# Calculated band gap and mean nearest-neighbour distance of crystals of space group P-3m1

We calculated the band gap and mean nearest-neighbour distance of 15 crystals of space group P-3m1. The method was r2SCAN+D3(BJ), and the runs were done in VASP.

```
crystal,band gap (eV),mean nearest-neighbour distance (Å)
Hf2TiTe6,0.00,2.840
TiSnSe4,0.19,2.632
Hf2TiSe6,0.24,2.627
HfSnSe2S2,0.51,2.617
MoTeSe,0.57,2.598
La2SeO2,2.78,2.545
Al2TeSe,1.26,2.544
Ge3Se4S2,0.00,2.504
Hf2TiS6,0.66,2.498
W2Se3S,0.84,2.490
Zr2TiVS8,0.00,2.481
HfWS4,0.00,2.473
PtSeS,0.26,2.439
ReWS4,0.00,2.396
BTe,1.77,1.988
```

Go down a group with one element: Hf2TiS6 0.66 eV, Hf2TiSe6 0.24 eV, Hf2TiTe6 0.00 eV. The band gap falls steadily along the way. Does the band gap follow the mean nearest-neighbour distance? In this table, not in any clear way. Take La2SeO2 and Al2TeSe. The mean nearest-neighbour distance barely differs, 2.545 Å versus 2.544 Å. The band gap does differ, 2.78 eV versus 1.26 eV.